**Crystals that contain tellurium: density of states near the Fermi level and maximum atomic spin moment**

The following table reports calculated density of states near the Fermi level and maximum atomic spin moment for 6 crystals that contain tellurium. The calculations were made with LDA, and FLEUR MaX-R8.1 was used throughout. All structures used here were first relaxed with rVV10. The column of mean atomic mass is derived from the chemical formulae rather than from the calculations.

| crystal | structure | mean atomic mass (u) | DOS within 0.2 eV of the Fermi level (states/eV per atom) | max. spin moment of an atom (μB) |
|---|---|---|---|---|
| Re2TeS3 | P3m1 | 99 | 0.86 | 0.00 |
| TiTeS | P-6m2 | 69 | 0.82 | 0.04 |
| V2Ge2Te5 | P-3m1 | 98 | 0.91 | 2.01 |
| FeTe | P4/nmm | 92 | 0.88 | 1.95 |
| ReTeSe | P-3m1 | 131 | 1.13 | 0.00 |
| TaReTeSe3 | P3m1 | 122 | 0.81 | 0.00 |

The maximum atomic spin moment generally decreases as the mean atomic mass increases. Where the mean atomic mass is higher, the maximum atomic spin moment is for the most part smaller. Compare V2Ge2Te5 and TiTeS: the mean atomic mass is higher for V2Ge2Te5 (98 u against 69 u), whereas the maximum atomic spin moment of V2Ge2Te5 is larger (2.01 μB against 0.04 μB). This does not follow the tendency.